**Calculated distance to the site's neighbours and substitution energy for point defects in crystals that contain barium**

The following distance to the site's neighbours and substitution energy of 16 point defects in crystals that contain barium were calculated with VASP at the PBE level.

| crystal | crystal structure | defect | mean distance to neighbours (Å) | substitution energy (eV) |
|---|---|---|---|---|
| BaTiO3 | R3m | Rb-doped, −1.6% biaxial strain in the (0001) plane, cell of 35 atoms | 2.888 | 4.523 |
| Ba3Na2SrLi2H12 | P-4m2 | Pb-doped, cell of 40 atoms | 2.284 | 4.252 |
| Ba2TaSnO6 | P4/mmm | Bi-doped, cell of 40 atoms | 2.312 | 3.673 |
| BaTi2As2O | P4/mmm | N-doped, cell of 24 atoms | 2.002 | 2.273 |
| BaTaO3 | cubic perovskite | Lu-doped, cell of 40 atoms | 2.819 | 2.104 |
| Ba2ZrHfO6 | P4/mmm | F-doped, cell of 30 atoms | 2.245 | 0.897 |
| BaRu2As2 | I4/mmm | Si-doped, cell of 25 atoms | 2.352 | 0.189 |
| BaPtP | P2_13 | Se-doped, cell of 24 atoms | 2.665 | 0.055 |
| BaSrAl8 | C2/m | In-doped, cell of 30 atoms | 2.818 | 0.028 |
| BaFeCoAs2 | I-4m2 | Ni-doped, cell of 25 atoms | 2.375 | -0.038 |
| Ba5Si3 | P4/ncc | Sr-doped, cell of 32 atoms | 3.739 | -0.129 |
| BaSi2 | Pnma | As-doped, cell of 24 atoms | 2.475 | -0.202 |
| BaMg2Al2 | Cm | Hg-doped, cell of 30 atoms | 2.908 | -0.422 |
| Ba2AgSi3 | Fddd | As-doped, cell of 24 atoms | 2.577 | -0.609 |
| BaAl9Fe2 | P6/mmm | Co-doped, cell of 24 atoms | 2.474 | -0.630 |
| Ba2SrTi3O9 | Cm | Zr-doped, cell of 30 atoms | 2.051 | -0.737 |

The substitution energy of Rb-doped BaTiO3, 4.523 eV, is the highest substitution energy listed, while that of Zr-doped Ba2SrTi3O9, -0.737 eV, is the lowest substitution energy. No clear link between distance to the site's neighbours and substitution energy appears among these crystals.

A close distance to the site's neighbours, 2.284 Å against 2.245 Å, does not give Pb-doped Ba3Na2SrLi2H12 and F-doped Ba2ZrHfO6 a close substitution energy, which is 4.252 eV against 0.897 eV. Averaged over the 6 crystals that contain oxygen, the substitution energy is 2.122 eV, compared with 0.249 eV for the rest.